Point defects in crystals that contain potassium: maximum shift of a host atom, outward shift of the neighbours and defect formation energy

The table lists the maximum shift of a host atom, outward shift of the neighbours and defect formation energy of 14 point defects in crystals that contain potassium, all calculated with PBE in VASP 6.6.1.

```json
[
  {"crystal": "KNaSb2O6", "crystal structure": "R3", "defect": "Na-on-K antisite, cell of 40 atoms", "max. shift of a host atom (Å)": 0.09, "mean outward shift of neighbours (Å)": -0.1, "defect formation energy (eV)": 0.1},
  {"crystal": "KLiTa2O6", "crystal structure": "Pmm2", "defect": "Ta vacancy, cell of 29 atoms", "max. shift of a host atom (Å)": 1.92, "mean outward shift of neighbours (Å)": 0.3, "defect formation energy (eV)": 13.6},
  {"crystal": "KMgAs", "crystal structure": "P4/nmm", "defect": "As vacancy, cell of 23 atoms", "max. shift of a host atom (Å)": 0.07, "mean outward shift of neighbours (Å)": 0.0, "defect formation energy (eV)": 3.6},
  {"crystal": "KCuH3", "crystal structure": "I4/mcm", "defect": "H vacancy (1-fold site), cell of 29 atoms", "max. shift of a host atom (Å)": 0.49, "mean outward shift of neighbours (Å)": 0.4, "defect formation energy (eV)": 0.2},
  {"crystal": "K2NaCl3", "crystal structure": "P-3m1", "defect": "Cl vacancy (next to 3 K and 3 Na), −1.2% biaxial strain in the (0001) plane, cell of 23 atoms", "max. shift of a host atom (Å)": 0.06, "mean outward shift of neighbours (Å)": 0.0, "defect formation energy (eV)": 4.4},
  {"crystal": "KCrS2", "crystal structure": "R-3m", "defect": "S vacancy, cell of 27 atoms", "max. shift of a host atom (Å)": 0.16, "mean outward shift of neighbours (Å)": 0.2, "defect formation energy (eV)": 3.1},
  {"crystal": "K2Be2AsP", "crystal structure": "P-6m2", "defect": "Be-on-As antisite, cell of 24 atoms", "max. shift of a host atom (Å)": 0.02, "mean outward shift of neighbours (Å)": 0.0, "defect formation energy (eV)": 4.7},
  {"crystal": "K3Nb3B2O12", "crystal structure": "P-62m", "defect": "Nb-on-K antisite, cell of 40 atoms", "max. shift of a host atom (Å)": 0.59, "mean outward shift of neighbours (Å)": -0.2, "defect formation energy (eV)": 5.9},
  {"crystal": "KLiHfN2", "crystal structure": "P-4m2", "defect": "Hf vacancy, cell of 29 atoms", "max. shift of a host atom (Å)": 0.85, "mean outward shift of neighbours (Å)": 0.4, "defect formation energy (eV)": 10.1},
  {"crystal": "K2Te", "crystal structure": "antifluorite", "defect": "K vacancy, cell of 23 atoms", "max. shift of a host atom (Å)": 0.14, "mean outward shift of neighbours (Å)": 0.1, "defect formation energy (eV)": 2.6},
  {"crystal": "Rb3K3Au2O2", "crystal structure": "P-4m2", "defect": "K vacancy (site 1 of 2), cell of 29 atoms", "max. shift of a host atom (Å)": 0.59, "mean outward shift of neighbours (Å)": 0.3, "defect formation energy (eV)": 1.4},
  {"crystal": "KS", "crystal structure": "P-62m", "defect": "S vacancy (site 1 of 2), cell of 35 atoms", "max. shift of a host atom (Å)": 0.87, "mean outward shift of neighbours (Å)": -0.9, "defect formation energy (eV)": 0.9},
  {"crystal": "KNbO3", "crystal structure": "R3m", "defect": "O vacancy, cell of 34 atoms", "max. shift of a host atom (Å)": 0.38, "mean outward shift of neighbours (Å)": 0.3, "defect formation energy (eV)": 4.7},
  {"crystal": "K6Si2O7", "crystal structure": "P2_1/c", "defect": "O vacancy (site 4 of 4), cell of 29 atoms", "max. shift of a host atom (Å)": 0.11, "mean outward shift of neighbours (Å)": -0.1, "defect formation energy (eV)": 5.7}
]
```

The defect formation energy spans from the Na-on-K antisite in KNaSb2O6, at 0.1 eV, to the Ta vacancy in KLiTa2O6, at 13.6 eV. In this table, defect formation energy and maximum shift of a host atom show no clear relation. These are neutral defects. The energies assume that atoms are exchanged with the pure elements.